# Crystals that contain molybdenum compared by Debye temperature and phonon-limited resistivity at 300 K

The following 17 crystals that contain molybdenum were calculated with PBEsol, using the unnamed plane-wave code. For each crystal the table shows the Debye temperature and phonon-limited resistivity at 300 K.

```
crystal   structure  elastic Debye temperature (K)  resistivity from phonons at 300 K (μΩ cm)
V3Mo           Cmcm                            350                                      21.19
TaW2Mo       P4/mmm                            364                                       3.96
TaMoSi         Fmmm                            430                                      53.40
Al2W3Mo3        R32                            451                                      24.29
NiMo3         Pm-3n                            465                                      49.56
NbMoN          P3m1                            475                                      29.14
Ta2WMoP4       Pmm2                            488                                      28.47
TaMoN2          P-6                            496                                      63.63
GaMo2C          R3m                            523                                      17.43
VAl2Mo5       P-4m2                            531                                      26.44
VMoC          I-4m2                            611                                      43.92
AlMoC2        P-6m2                            612                                       9.78
TiAlMoC      P6_3mc                            659                                      24.04
Nb3MoN4       P-6m2                            698                                      34.53
NbMo2Si6       C222                            702                                      39.33
WMo3N4        P-3m1                            703                                      15.05
NbMoN2         Imm2                            756                                      18.82
```

Of all the crystals listed, NbMoN2 has the highest Debye temperature, at 756 K. The lowest value belongs to V3Mo, at 350 K. In this table there is no clear relation between the phonon-limited resistivity at 300 K and the Debye temperature.